This page collects calculated distance to the site's neighbours, change in volume per atom and substitution energy for 11 yttrium-doped crystals. The calculations were carried out in VASP 6.6.1 at the PBEsol level.

```json
[
  {"crystal": "Mg3Zn5O8", "crystal structure": "P3m1", "defect": "Y-doped, cell of 48 atoms", "mean distance to neighbours (Å)": 2.1484, "change in volume (%)": 2.11, "substitution energy (eV)": -0.6},
  {"crystal": "Zr3HfO8", "crystal structure": "Amm2", "defect": "Y-doped, cell of 24 atoms", "mean distance to neighbours (Å)": 2.2740, "change in volume (%)": 2.06, "substitution energy (eV)": 2.1},
  {"crystal": "CdO", "crystal structure": "rock salt", "defect": "Y-doped, cell of 32 atoms", "mean distance to neighbours (Å)": 2.2928, "change in volume (%)": 1.24, "substitution energy (eV)": -5.9},
  {"crystal": "Sc3GaInN5", "crystal structure": "Cm", "defect": "Y-doped, cell of 30 atoms", "mean distance to neighbours (Å)": 2.3106, "change in volume (%)": 2.07, "substitution energy (eV)": 0.7},
  {"crystal": "Cu2ZnSnS4", "crystal structure": "I-42m", "defect": "Y-doped, cell of 32 atoms", "mean distance to neighbours (Å)": 2.5663, "change in volume (%)": 0.99, "substitution energy (eV)": -2.8},
  {"crystal": "ScP", "crystal structure": "rock salt", "defect": "Y-doped, cell of 32 atoms", "mean distance to neighbours (Å)": 2.7013, "change in volume (%)": 1.38, "substitution energy (eV)": 0.0},
  {"crystal": "ScNi2", "crystal structure": "cubic Laves", "defect": "Y-doped, cell of 24 atoms", "mean distance to neighbours (Å)": 2.9052, "change in volume (%)": 1.44, "substitution energy (eV)": 0.3},
  {"crystal": "ZrCr2", "crystal structure": "cubic Laves", "defect": "Y-doped, cell of 24 atoms", "mean distance to neighbours (Å)": 2.9857, "change in volume (%)": 1.04, "substitution energy (eV)": 1.5},
  {"crystal": "ScIr2", "crystal structure": "cubic Laves", "defect": "Y-doped, cell of 24 atoms", "mean distance to neighbours (Å)": 3.1131, "change in volume (%)": 0.92, "substitution energy (eV)": -0.2},
  {"crystal": "NdPt2", "crystal structure": "cubic Laves", "defect": "Y-doped, cell of 24 atoms", "mean distance to neighbours (Å)": 3.1999, "change in volume (%)": -0.35, "substitution energy (eV)": -0.2},
  {"crystal": "LaPd2Sb2", "crystal structure": "P4/nmm", "defect": "Y-doped, cell of 30 atoms", "mean distance to neighbours (Å)": 3.5270, "change in volume (%)": -0.51, "substitution energy (eV)": 0.8}
]
```

Of all crystals in the table, Y-doped LaPd2Sb2 has the smallest change in volume per atom (-0.51 %) and Y-doped Mg3Zn5O8 the largest (2.11 %). When the crystals are compared by change in volume per atom, those with the larger values are mostly found to have a smaller distance to the site's neighbours. An exception is found for Y-doped ScNi2 and Y-doped CdO: the change in volume per atom of Y-doped ScNi2 is larger (1.44 % against 1.24 %), yet its distance to the site's neighbours is larger (2.9052 Å against 2.2928 Å). The defects are neutral, and their energies refer to atoms exchanged with the pure elements.